Calculated minimum direct gap and surface energy of films with (100) faces that contain phosphorus

For 13 films with (100) faces that contain phosphorus, the table gives the minimum direct gap and surface energy as calculated with PBE in Quantum ESPRESSO.

```
crystal	crystal structure	film	minimum direct gap (eV)	surface energy (J/m²)
Al3Ga2As2P3(100)	Imm2	4.0 Å	2.04	0.59
GaInP2(100)	Pmn2_1	8.1 Å	1.72	0.52
Ga2SbP(100)	Pmn2_1	4.1 Å	1.62	0.34
Ga3In2P5(100)	Imm2	8.0 Å	1.43	0.64
GaPSe4(100)	I-4	12.0 Å	1.40	0.26
Al2Ga3AsP4(100)	Imm2	7.9 Å	1.34	0.76
Al5As4P(100)	Imm2	8.0 Å	1.27	0.73
GaIn2AsP2(100)	Imm2	8.3 Å	1.22	0.56
Al3AsP2(100)	Pmn2_1	9.9 Å	1.16	0.82
Al6Sb2AsP3(100)	C2	12.3 Å	0.92	0.61
Ga5As2P3(100)	I-4m2	5.9 Å	0.85	0.71
Al2Ga3P5(100)	I-4m2	5.8 Å	0.72	0.86
Al2AsP(100)	P-4m2	6.0 Å	0.56	0.85
```

No crystal here exceeds Al3Ga2As2P3(100) in minimum direct gap, and none falls below Al2AsP(100). A higher surface energy is, for the most part, accompanied by a smaller minimum direct gap. Compare Al3Ga2As2P3(100) and GaPSe4(100): the first has the higher surface energy, 0.59 J/m² against 0.26 J/m², but its minimum direct gap is larger, 2.04 eV against 1.40 eV. Taking the 9 crystals that contain gallium as a group, their mean minimum direct gap is 1.37 eV, against 0.98 eV for all others.